**Density and mean nearest-neighbour distance of crystals of space group P6_3/mmc, computed values**

All density and mean nearest-neighbour distance values for the 14 crystals of space group P6_3/mmc below were calculated in VASP at the PBE level.

| crystal | density (g/cm³) | mean nearest-neighbour distance (Å) |
|---|---|---|
| CaLi2 | 1.078 | 3.252 |
| NaNbO2 | 5.403 | 2.218 |
| NaFeSn | 5.592 | 2.827 |
| PdSi2 | 5.876 | 2.606 |
| ErS | 6.131 | 2.730 |
| Ti2Mo2SiC3 | 6.252 | 2.200 |
| Ag2B3 | 6.960 | 2.083 |
| PbBiO2 | 9.148 | 2.324 |
| GaAuO2 | 9.882 | 2.047 |
| Ag | 10.040 | 2.919 |
| GdCuPb | 10.060 | 2.881 |
| CdPd2 | 10.190 | 2.788 |
| Hf3Sb | 12.648 | 3.083 |
| YRe2 | 13.647 | 2.826 |

The mean nearest-neighbour distance is largest for CaLi2, at 3.252 Å, and smallest for GaAuO2, at 2.047 Å. No consistent pattern links the mean nearest-neighbour distance to the density among the crystals listed. NaFeSn and YRe2 nearly match in mean nearest-neighbour distance, at 2.827 Å and 2.826 Å, but not in density, where they give 5.592 g/cm³ and 13.647 g/cm³.